Point defects in crystals that contain potassium and their maximum shift of a host atom and density of states near the Fermi level

The table lists the maximum shift of a host atom and density of states near the Fermi level of 6 point defects in crystals that contain potassium. All values were calculated with r2SCAN in the unnamed code.

<table>
<tr><th>crystal</th><th>crystal structure</th><th>defect</th><th>max. shift of a host atom (Å)</th><th>DOS within 0.4 eV of the Fermi level (states/eV per atom)</th></tr>
<tr><td>K2RhF6</td><td>P-3m1</td><td>K vacancy, cell of 26 atoms</td><td>0.113</td><td>0.378</td></tr>
<tr><td>KIn9Co2</td><td>P6/mmm</td><td>In vacancy (2-fold site), cell of 23 atoms</td><td>0.159</td><td>0.512</td></tr>
<tr><td>KHg2</td><td>Imma</td><td>Hg interstitial, cell of 25 atoms</td><td>0.465</td><td>0.440</td></tr>
<tr><td>KNi2Se2</td><td>I4/mmm</td><td>K vacancy, cell of 24 atoms</td><td>0.128</td><td>1.078</td></tr>
<tr><td>RbKBa6</td><td>P-6m2</td><td>Ba vacancy (site 2 of 2), cell of 23 atoms</td><td>0.238</td><td>1.581</td></tr>
<tr><td>K2AuBr4</td><td>P4/mmm</td><td>Br vacancy, cell of 27 atoms</td><td>0.381</td><td>0.266</td></tr>
</table>

Compare the maximum shift of a host atom with the density of states near the Fermi level. No clear pattern appears. The density of states near the Fermi level ranges from 0.266 states/eV per atom for the Br vacancy in K2AuBr4 to 1.581 states/eV per atom for the Ba vacancy in RbKBa6.